In this exercise we examine 10 films with (110) faces that contain silicon. The table reports their minimum direct gap, ionisation energy and electron affinity, each calculated with PBEsol as implemented in VASP. All structures entered the calculations in the form obtained from an earlier relaxation with PBE.

```
crystal        crystal structure                     film  minimum direct gap (eV)  ionisation energy (eV)  electron affinity (eV)
SnSiO4(110)               C222_1                   15.8 Å                    2.609                   8.286                   5.834
SiGeO4(110)               C222_1                   15.2 Å                    3.911                   8.279                   4.415
HfSiO4(110)             I4_1/amd                    7.0 Å                    4.107                   7.881                   3.774
SiS2(110)                      –   10 Å, S at the surface                    2.449                   6.747                   4.327
SiO2(110)                 C222_1                   13.2 Å                    1.520                   6.561                   5.041
Si5Te2S8(110)                  –  10 Å, Te at the surface                    1.685                   5.806                   4.178
SiC(110)             zinc blende         20.1 Å, H-capped                    1.477                   5.026                   3.603
SiGe2Sn(110)               I-42d          4.2 Å, H-capped                    1.920                   4.967                   3.214
Si(110)                  diamond         15.5 Å, H-capped                    0.781                   4.621                   3.841
SiGe(110)            zinc blende          9.9 Å, H-capped                    1.011                   4.508                   3.497
```

Among these crystals, SnSiO4(110) has the largest electron affinity and SiGe2Sn(110) the smallest. A general tendency may be observed here: the higher the ionisation energy, the larger, as a rule, the electron affinity. Consider, as a counterexample, HfSiO4(110) and SiO2(110). The ionisation energy is 7.881 eV for HfSiO4(110) and 6.561 eV for SiO2(110), whereas the electron affinity is 3.774 eV and 5.041 eV, so the electron affinity of HfSiO4(110) is smaller despite its higher ionisation energy. Consider, too, SiC(110) and Si(110). Here SiC(110) has the higher ionisation energy, 5.026 eV against 4.621 eV, while its electron affinity of 3.603 eV is smaller than that of Si(110) (3.841 eV). The ionisation energy hardly distinguishes SnSiO4(110) (8.286 eV) from SiGeO4(110) (8.279 eV). The electron affinity, however, does: 5.834 eV for SnSiO4(110), 4.415 eV for SiGeO4(110).